## Results for crystals that contain sulfur: effective electron mass, effective hole mass and minimum direct gap

For 7 crystals that contain sulfur, I calculated the effective electron mass, effective hole mass and minimum direct gap with optB86b-vdW, using VASP 6.6.1. The values are collected below. These values refer to structures relaxed beforehand with r2SCAN. The mean atomic mass requires no calculation beyond the formula itself.

| crystal | electron mass (mₑ) | mean atomic mass (u) | hole mass (mₑ) | minimum direct gap (eV) |
|---|---|---|---|---|
| Zn5TeS4 (I-4m2) | 0.145 | 58.27 | 0.464 | 1.157 |
| Mg5Te4S (I-4m2) | 0.210 | 66.40 | 0.475 | 2.200 |
| LiNbS3 (R3c) | 0.770 | 39.21 | 0.810 | 1.084 |
| NaLiS2 (P6_3/mmc) | 0.706 | 23.51 | 0.954 | 1.427 |
| TiZnCu2Se2S2 (Fmm2) | 1.157 | 57.80 | 0.909 | 0.602 |
| BaSrCu2S2F2 (P4mm) | 0.334 | 56.77 | 0.941 | 1.654 |
| InAgS2 (I-42d) | 0.077 | 71.70 | 0.198 | 0.358 |

Crystals with a higher mean atomic mass tend to have a smaller effective electron mass, although the trend is not strict. This does not hold for TiZnCu2Se2S2 and NaLiS2. Although the mean atomic mass of TiZnCu2Se2S2 is higher (57.80 u compared with 23.51 u), its effective electron mass is larger (1.157 mₑ compared with 0.706 mₑ). With mean atomic masses of 57.80 u and 56.77 u, TiZnCu2Se2S2 and BaSrCu2S2F2 hardly differ in this respect, whereas their effective electron masses of 1.157 mₑ and 0.334 mₑ do. At the upper end of the effective electron mass values is TiZnCu2Se2S2 with 1.157 mₑ. At the lower end is InAgS2 with 0.077 mₑ.